Calculated values of Fermi velocity, density, mean nearest-neighbour distance and density of states near the Fermi level for crystals with the bcc structure

For 12 crystals with the bcc structure, the Fermi velocity, density, mean nearest-neighbour distance and density of states near the Fermi level were calculated with MS2 using VASP, and the results are given in the table.

```
crystal  mean Fermi velocity (×10⁵ m/s)  density (g/cm³)  mean nearest-neighbour distance (Å)  DOS within 0.2 eV of the Fermi level (states/eV per atom)
Sc                                2.295             2.96                                 3.20                                                      2.320
Ti                                2.970             4.68                                 2.80                                                      2.233
La                                3.107             6.35                                 3.61                                                      2.749
V                                 3.995             6.44                                 2.57                                                      1.756
Ta                                6.187            17.04                                 2.84                                                      1.289
Mo                                8.136            10.23                                 2.73                                                      0.584
W                                 8.325            19.40                                 2.73                                                      0.445
Na                               10.581             0.99                                 3.68                                                      0.471
Mg                               11.416             1.79                                 3.08                                                      0.422
Bi                               14.170            11.65                                 3.38                                                      0.627
Sb                               15.145             7.92                                 3.21                                                      0.581
As                               15.408             6.97                                 2.85                                                      0.504
```

The Fermi velocity is highest for As (15.408 ×10⁵ m/s) and lowest for Sc (2.295 ×10⁵ m/s). In most cases, the Fermi velocity is lower where the density of states near the Fermi level is higher. Counter to the trend, Bi shows a Fermi velocity of 14.170 ×10⁵ m/s, which is higher than the 8.325 ×10⁵ m/s found for W, even though Bi has the higher density of states near the Fermi level (0.627 states/eV per atom against 0.445 states/eV per atom). Likewise, the density of states near the Fermi level of As is higher than that of Mg (0.504 states/eV per atom compared with 0.422 states/eV per atom), whereas its Fermi velocity is higher (15.408 ×10⁵ m/s against 11.416 ×10⁵ m/s). The Fermi velocity of Mo is 8.136 ×10⁵ m/s, that of Sb is 15.145 ×10⁵ m/s, although their densities of states near the Fermi level are close, at 0.584 states/eV per atom and 0.581 states/eV per atom.